**Table of degree of spin polarisation near the Fermi level, mean nearest-neighbour distance and maximum atomic spin moment for crystals that contain nitrogen**

For 9 crystals that contain nitrogen, the table gives the degree of spin polarisation near the Fermi level, mean nearest-neighbour distance and maximum atomic spin moment as calculated with PBE in VASP.

```
crystal            degree of spin polarisation (%)  mean nearest-neighbour distance (Å)  max. spin moment of an atom (μB)
HfTiCrN3 (P3m1)                               3.20                                2.135                               2.2
ZrHfCr3N5 (Imm2)                              9.76                                2.126                               2.6
TaMnN2 (P-6m2)                               25.08                                2.157                               2.5
MnN (wurtzite)                               28.73                                1.865                               1.5
Mg2Mn6CN (P4/mmm)                            30.35                                2.080                               1.8
FeN (NiAs type)                              37.08                                2.013                               1.6
Fe3N (P6_322)                                47.04                                1.904                               2.1
Co4N (Pm-3m)                                 80.83                                2.015                               1.9
TiIn3N4 (Pm-3m)                              85.39                                2.315                               0.8
```

The degree of spin polarisation near the Fermi level ranges from 3.20 % for HfTiCrN3 to 85.39 % for TiIn3N4. The table shows a tendency for degree of spin polarisation near the Fermi level to fall where maximum atomic spin moment rises. The tendency does not hold for Fe3N and MnN. With 2.1 μB against 1.5 μB, Fe3N has the larger maximum atomic spin moment, yet its degree of spin polarisation near the Fermi level (47.04 %) is higher than that of MnN (28.73 %).

The calculations do not establish that each crystal can be made, and a few of them exist only on paper.